The volume per atom and density of crystals of space group P-4m2

With PBE in VASP, the volume per atom and density were calculated for 9 crystals of space group P-4m2. The results are listed in the table. No calculation gives the mean atomic mass. It is read from the formula.

| crystal | volume per atom (Å³) | mean atomic mass (u) | density (g/cm³) |
|---|---|---|---|
| Ca3LaPb8 | 34.4 | 159.7 | 7.703 |
| Eu3LuCd2Hg2 | 28.3 | 157.1 | 9.220 |
| Cu2Ag3Au3 | 16.5 | 130.2 | 13.116 |
| Ba3Hf3Al2P2 | 35.1 | 106.3 | 5.036 |
| Na2ZnHgAs2 | 22.9 | 77.0 | 5.580 |
| B2BiAs | 17.2 | 76.4 | 7.376 |
| ZrW3O8 | 12.1 | 64.2 | 8.826 |
| NaLi2AgSe2 | 21.5 | 50.4 | 3.889 |
| VMnFe2Co2Si2 | 11.1 | 49.0 | 7.298 |

When the crystals are compared, a larger volume per atom is usually matched by a higher mean atomic mass. Against this tendency, the mean atomic mass of Ba3Hf3Al2P2 (106.3 u) is lower than that of Eu3LuCd2Hg2 (157.1 u), although Ba3Hf3Al2P2 has a larger volume per atom (35.1 Å³ against 28.3 Å³). At the top of the range in volume per atom stands Ba3Hf3Al2P2, with 35.1 Å³. At the bottom stands VMnFe2Co2Si2, with 11.1 Å³.

The calculations leave open whether all of these crystals can be made. Some are known only on paper.